## Median optical transition energy, refractive index at 589 nm and refractive index at 193 nm for a set of crystals with the cubic perovskite structure

Using VASP with r2SCAN (shifted to the evGW0@r2SCAN gap), we obtained the median optical transition energy, refractive index at 589 nm and refractive index at 193 nm of 9 crystals with the cubic perovskite structure, listed below. Mean atomic masses are taken from the chemical formulas rather than from the calculations.

| crystal | mean atomic mass (u) | median optical transition energy (eV) | refractive index at 589 nm | refractive index at 193 nm |
|---|---|---|---|---|
| RbCdF3 | 50.97 | 18.56 | 1.422 | 1.498 |
| KCdF3 | 41.70 | 18.14 | 1.384 | 1.456 |
| CsCdF3 | 60.46 | 16.81 | 1.493 | 1.588 |
| NaCdF3 | 38.48 | 16.27 | 1.333 | 1.412 |
| YAlO3 | 32.78 | 11.13 | 1.957 | 2.499 |
| SnPbO3 | 74.78 | 7.73 | 2.278 | 2.098 |
| PbTiO3 | 60.61 | 7.27 | 2.605 | 2.505 |
| HfPbO3 | 86.74 | 6.95 | 2.500 | 2.681 |
| PbZrO3 | 69.28 | 6.59 | 2.568 | 2.602 |

The refractive index at 193 nm ranges from 1.412 for NaCdF3 to 2.681 for HfPbO3. As a general tendency, the refractive index at 589 nm is higher in crystals whose refractive index at 193 nm is higher.

The trend does not hold for HfPbO3 and PbTiO3. Although HfPbO3 has the higher refractive index at 193 nm (2.681 versus 2.505), its refractive index at 589 nm of 2.500 is lower than the 2.605 of PbTiO3. Replacing one element by its heavier group neighbours raises the refractive index at 193 nm each time: NaCdF3 1.412, KCdF3 1.456, RbCdF3 1.498, CsCdF3 1.588.